For 10 crystals of space group P422, volume per atom, elastic constant C33 and lattice parameter c were computed with MACE at the MACE-MPA-0 level and are collected below.

```
crystal     volume per atom (Å³)  C33 (GPa)  c (Å)
HfNbGe2O8                 10.255     419.86  4.769
ZrHfGe2O8                 10.571     452.09  4.782
CoNiW8Si2                 14.157     443.93  4.831
TaNbS8                    19.155     140.68  6.178
Mn2In8CuAg                21.499      76.18  5.665
HfWSe8                    23.716     120.93  6.480
TiWTe8                    29.122      61.24  6.665
TaNbTe8                   29.667      77.56  6.671
HfWTe8                    30.069      81.77  6.797
ZrWTe8                    30.210      98.62  6.845
```

Volumes per atom range from 10.255 Å³ for HfNbGe2O8 to 30.210 Å³ for ZrWTe8. In general, lattice parameter c and volume per atom rise together in this set. For TaNbS8 and Mn2In8CuAg, the trend is reversed: 6.178 Å against 5.665 Å in lattice parameter c, but 19.155 Å³ against 21.499 Å³ in volume per atom, so the volume per atom of TaNbS8 is smaller. No monotonic trend in volume per atom appears in TiWTe8 29.122 Å³, ZrWTe8 30.210 Å³, HfWTe8 30.069 Å³. The 4 crystals that contain tellurium have a mean volume per atom of 29.767 Å³, the others 16.559 Å³.